Results for crystals that contain molybdenum: density, density of states near the Fermi level and volume per atom

Calculations with PBE+D3(BJ) in VASP provided the density, density of states near the Fermi level and volume per atom of the 11 crystals that contain molybdenum collected in the following table. Unlike the other quantities, the mean atomic mass is determined by the formula alone and was not calculated.

| crystal | structure | density (g/cm³) | DOS within 0.2 eV of the Fermi level (states/eV per atom) | mean atomic mass (u) | volume per atom (Å³) |
|---|---|---|---|---|---|
| WMoP2F2 | P-6m2 | 7.2 | 0.971 | 63 | 14.603 |
| NbMoN2Cl2 | P-6m2 | 5.5 | 0.831 | 48 | 14.575 |
| Mo4Se3 | R-3m | 8.8 | 0.647 | 89 | 16.786 |
| Mo2PS2 | R-3m | 6.0 | 0.642 | 57 | 15.776 |
| ZrMoTeS3 | P3m1 | 5.6 | 0.624 | 68 | 20.409 |
| MoSO | P4/nmm | 5.9 | 0.575 | 48 | 13.456 |
| TiMoS4 | P2/m | 4.2 | 0.540 | 45 | 17.801 |
| NbMoS4 | P2/m | 4.9 | 0.509 | 53 | 17.930 |
| MoSe2 | CdI2 type | 7.2 | 0.364 | 85 | 19.529 |
| MoSnSe2S2 | Pm | 5.7 | 0.362 | 73 | 21.284 |
| VMoSe4 | P-6m2 | 6.6 | 0.258 | 77 | 19.483 |

As a rule, though with some deviations, the crystals whose mean atomic mass is higher are also those whose density is higher. A counterexample is provided by ZrMoTeS3 and Mo2PS2. With a mean atomic mass of 68 u, ZrMoTeS3 exceeds the 57 u of Mo2PS2 in this respect, yet its density is lower: 5.6 g/cm³, as opposed to 6.0 g/cm³ for Mo2PS2. That ZrMoTeS3 is less dense than Mo2PS2 while having the heavier atoms is explained by the space they occupy: 20.409 Å³ per atom in ZrMoTeS3 and 15.776 Å³ in Mo2PS2. Density depends only on mean atomic mass and volume per atom, and here the volume prevails. A further exception is found for MoSnSe2S2 and WMoP2F2: MoSnSe2S2 has the higher mean atomic mass of the two (73 u against 63 u), yet its density of 5.7 g/cm³ is lower than that of WMoP2F2 (7.2 g/cm³). MoSnSe2S2 has heavier atoms than WMoP2F2 and is nevertheless less dense. The explanation lies in the volume per atom, which is 21.284 Å³ for MoSnSe2S2 and 14.603 Å³ for WMoP2F2, since density is the ratio of mean atomic mass to volume per atom. Among the crystals in the table, Mo4Se3 has the highest density, at 8.8 g/cm³, and TiMoS4 has the lowest density, at 4.2 g/cm³.